The table below lists the volume per atom and density of 9 crystals that contain copper, all calculated with PBEsol in GPAW. These calculations say nothing about whether every crystal listed can actually be made, and some exist only on paper.

| crystal | volume per atom (Å³) | density (g/cm³) |
|---|---|---|
| ZnCu (P4/mmm) | 12.367 | 8.656 |
| CsRbCuBr4 (I-4m2) | 37.703 | 3.785 |
| AlCuCl4 (Cmmm) | 20.536 | 3.131 |
| GaCuSeS (P4/mmm) | 16.667 | 6.085 |
| ZnCu2GeTe2Se2 (P1) | 23.910 | 5.888 |
| Ba4Cu4SbAsP2 (Imm2) | 24.548 | 5.987 |
| Nb2CuRu (P4/mmm) | 15.129 | 9.616 |
| TlCuI3 (P6_3/mmc) | 31.555 | 6.827 |
| Cu3Au2 (C2/m) | 13.922 | 13.944 |

- Among the crystals in the table, CsRbCuBr4 has the largest volume per atom, at 37.703 Å³, and ZnCu the smallest, at 12.367 Å³.
- The volume per atom and the density tend to move in opposite directions: most crystals with a larger volume per atom have a lower density.
- A case that does not fit is that of TlCuI3 and AlCuCl4. The volume per atom is 31.555 Å³ for TlCuI3 and 20.536 Å³ for AlCuCl4, and the density is 6.827 g/cm³ and 3.131 g/cm³, so the crystal with the larger volume per atom here has the higher density.
- The atoms of TlCuI3 are heavier on average than those of AlCuCl4, at 129.7 u against 38.7 u. This is why TlCuI3 is denser even though each of its atoms occupies more volume.